**Results for crystals with the bcc structure: lattice parameter a and density of states near the Fermi level**

This table holds calculated lattice parameter a and density of states near the Fermi level for 11 crystals with the bcc structure. The calculations used optB88-vdW and were run in SIESTA 5.4.2.

| crystal | a (Å) | DOS within 0.2 eV of the Fermi level (states/eV per atom) |
|---|---|---|
| Na | 4.146 | 0.4 |
| Ru | 3.063 | 2.1 |
| Mo | 3.166 | 0.6 |
| Fe | 2.826 | 0.9 |
| Ta | 3.311 | 1.4 |
| Cu | 2.877 | 0.3 |
| Ag | 3.299 | 0.3 |
| Pt | 3.172 | 1.0 |
| Nb | 3.306 | 1.5 |
| Li | 3.406 | 0.5 |
| Au | 3.296 | 0.3 |

There is no clear trend linking the density of states near the Fermi level to the lattice parameter a in these results.